**Sheets that contain sulfur compared by effective electron mass, effective hole mass and minimum direct gap**

The table below holds calculated values of effective electron mass, effective hole mass and minimum direct gap for 7 sheets that contain sulfur. All of them come from PBE runs in CP2K. The structures come from a prior relaxation with PBE+D3(BJ).

<table>
<tr><th>crystal</th><th>form</th><th>electron mass (mₑ)</th><th>hole mass (mₑ)</th><th>minimum direct gap (eV)</th></tr>
<tr><td>PtSnSe2S2</td><td>3 layers</td><td>0.9</td><td>0.71</td><td>0.8</td></tr>
<tr><td>HfPt2S6</td><td>2 layers</td><td>0.9</td><td>2.66</td><td>1.3</td></tr>
<tr><td>Ta2BiPS4O4</td><td>2 layers</td><td>0.7</td><td>3.22</td><td>2.1</td></tr>
<tr><td>W2SeS3</td><td>single layer</td><td>0.4</td><td>0.43</td><td>1.9</td></tr>
<tr><td>Hf2SnSe3S3</td><td>2 layers</td><td>0.4</td><td>0.23</td><td>0.9</td></tr>
<tr><td>ZrHf3Se4S4</td><td>single layer</td><td>0.4</td><td>0.21</td><td>0.7</td></tr>
<tr><td>ZrHf3Se7S</td><td>2 layers</td><td>0.3</td><td>0.19</td><td>0.4</td></tr>
</table>

ZrHf3Se7S shows the smallest minimum direct gap, 0.4 eV, and Ta2BiPS4O4 the largest, 2.1 eV. A larger minimum direct gap tends to go with a larger effective hole mass. Compare W2SeS3 with PtSnSe2S2: W2SeS3 has the larger minimum direct gap (1.9 eV versus 0.8 eV) but the smaller effective hole mass (0.43 mₑ versus 0.71 mₑ).